### Elastic constant C44, density of states near the Fermi level and shear modulus of crystals of three elements

Calculations with PBEsol, performed in VASP, provide the elastic constant C44, density of states near the Fermi level and shear modulus of the 11 crystals of three elements tabulated below.

| crystal | structure | C44 (GPa) | DOS within 0.2 eV of the Fermi level (states/eV per atom) | shear modulus (GPa) |
|---|---|---|---|---|
| AlFe3H | Pm-3m | 102.2 | 0.74 | 68.66 |
| Ti3Co4Pt | R-3m | 59.0 | 0.72 | 67.22 |
| Sc6GaTe2 | P-62m | 58.2 | 1.19 | 46.46 |
| BaAl2C2 | P-3m1 | 77.1 | 0.29 | 83.68 |
| InAuSb2 | P-4m2 | 7.5 | 0.49 | 6.31 |
| Li2MgGa | P6_3/mmc | 5.1 | 0.45 | 12.53 |
| TiZnNi2 | Heusler | 102.9 | 0.76 | 56.18 |
| FeCoO2 | P4/mmm | 8.5 | 0.91 | 15.95 |
| V6PdPt | Pm-3 | 77.5 | 1.40 | 96.88 |
| Ba2NbO4 | I4/mmm | 39.6 | 0.38 | 54.37 |
| LaYSi | I4/mmm | 9.4 | 1.29 | 20.95 |

For the crystals considered here, the density of states near the Fermi level and the elastic constant C44 vary largely independently of each other. Among the entries, V6PdPt has the highest density of states near the Fermi level, at 1.40 states/eV per atom, and BaAl2C2 has the lowest density of states near the Fermi level, at 0.29 states/eV per atom.